This table gives computed formation energy, band gap and density for 9 crystals that contain magnesium. The calculations used HSE06 as implemented in the unnamed plane-wave code. The mean atomic mass follows from the composition. It is not an output of the calculations.

```
crystal	structure	formation energy (eV/atom)	mean atomic mass (u)	band gap (eV)	density (g/cm³)
MgHg3Te4	P-43m	-0.4644	142.06	0.7	6.8
Mg2CdHg2Te5	C222	-0.6423	120.02	1.4	5.7
MgCd5Te6	Pm	-0.6723	112.66	1.8	5.3
MgZn3Se4	Cc	-0.9977	67.04	2.6	4.6
Mg5Te4S	I-4m2	-1.1199	66.40	3.0	3.5
Mg5CdSe6	Cm	-1.3044	58.98	3.2	3.7
MgSiSe3	R-3	-0.6863	57.86	1.6	4.6
Mg2ZnCd2S5	Imm2	-1.1287	49.91	3.1	3.6
Mg2TaO3	Immm	-1.9991	46.26	0.0	7.8
```

At −0.4644 eV/atom, MgHg3Te4 shows the highest formation energy of the set. Mg2TaO3 shows the lowest, with −1.9991 eV/atom. In most cases, the crystals with a higher mean atomic mass also have a higher formation energy. Mg5Te4S and MgSiSe3 form an exception. Mg5Te4S leads in mean atomic mass, with 66.40 u against 57.86 u. Its formation energy is lower nonetheless, with −1.1199 eV/atom against −0.6863 eV/atom.